Here are formation energy and density of states near the Fermi level for 7 crystals of space group P-6m2. All values come from PBEsol calculations run in Quantum ESPRESSO 7.5.

```
crystal,formation energy (eV/atom),DOS within 0.2 eV of the Fermi level (states/eV per atom)
TiNbC2,-0.564,0.29
Mn3Pt2W3,-0.050,0.94
Sc2CuGeN4,-0.612,0.42
Zr2Hf2CN3,-1.323,0.26
TiTaC2,-0.600,0.29
TiVC2,-0.502,0.35
SiPb3,0.314,0.59
```

The density of states near the Fermi level runs from 0.26 states/eV per atom for Zr2Hf2CN3 up to 0.94 states/eV per atom for Mn3Pt2W3. Density of states near the Fermi level and formation energy tend to go up together here: where the density of states near the Fermi level is higher, the formation energy is mostly higher as well. Not every pair follows it. For Sc2CuGeN4 the density of states near the Fermi level is 0.42 states/eV per atom and for TiNbC2 it is 0.29 states/eV per atom, but the formation energy of Sc2CuGeN4 (−0.612 eV/atom) is lower than that of TiNbC2 (−0.564 eV/atom). If we group the 4 crystals that contain carbon on their own, their density of states near the Fermi level averages 0.30 states/eV per atom. The others average 0.65 states/eV per atom.